### Calculated bulk modulus and lattice parameter a of crystals with the Heusler structure

The bulk modulus and lattice parameter a below were calculated for 13 crystals with the Heusler structure with MACE-MPA-0, using MACE.

```json
[
  {"crystal": "MnGaCo2", "bulk modulus (GPa)": 170.6, "a (Å)": 5.743},
  {"crystal": "Al2NiCu", "bulk modulus (GPa)": 148.4, "a (Å)": 5.841},
  {"crystal": "V2FeMo", "bulk modulus (GPa)": 273.3, "a (Å)": 5.962},
  {"crystal": "LiNi2Sn", "bulk modulus (GPa)": 112.0, "a (Å)": 5.995},
  {"crystal": "MnNi2Sb", "bulk modulus (GPa)": 132.3, "a (Å)": 6.090},
  {"crystal": "LiTaRu2", "bulk modulus (GPa)": 169.6, "a (Å)": 6.127},
  {"crystal": "TaAgRu2", "bulk modulus (GPa)": 220.7, "a (Å)": 6.308},
  {"crystal": "AgPd2Sn", "bulk modulus (GPa)": 108.4, "a (Å)": 6.513},
  {"crystal": "LiMg2Ag", "bulk modulus (GPa)": 40.8, "a (Å)": 6.671},
  {"crystal": "Li2LaSn", "bulk modulus (GPa)": 52.3, "a (Å)": 7.003},
  {"crystal": "Li2LaCd", "bulk modulus (GPa)": 22.9, "a (Å)": 7.215},
  {"crystal": "PrMg2Cd", "bulk modulus (GPa)": 41.9, "a (Å)": 7.278},
  {"crystal": "CsNa2Sb", "bulk modulus (GPa)": 16.3, "a (Å)": 8.081}
]
```

By and large, the crystals with the higher bulk modulus are those with the smaller lattice parameter a. Against this tendency, the bulk modulus of TaAgRu2 exceeds that of Al2NiCu (220.7 GPa against 148.4 GPa), while its lattice parameter a is larger: 6.308 Å against 5.841 Å. V2FeMo and MnGaCo2 are another exception. V2FeMo has the higher bulk modulus (273.3 GPa against 170.6 GPa), yet its lattice parameter a is larger than that of MnGaCo2 (5.962 Å against 5.743 Å). Bulk modulus ranges from 16.3 GPa for CsNa2Sb to 273.3 GPa for V2FeMo.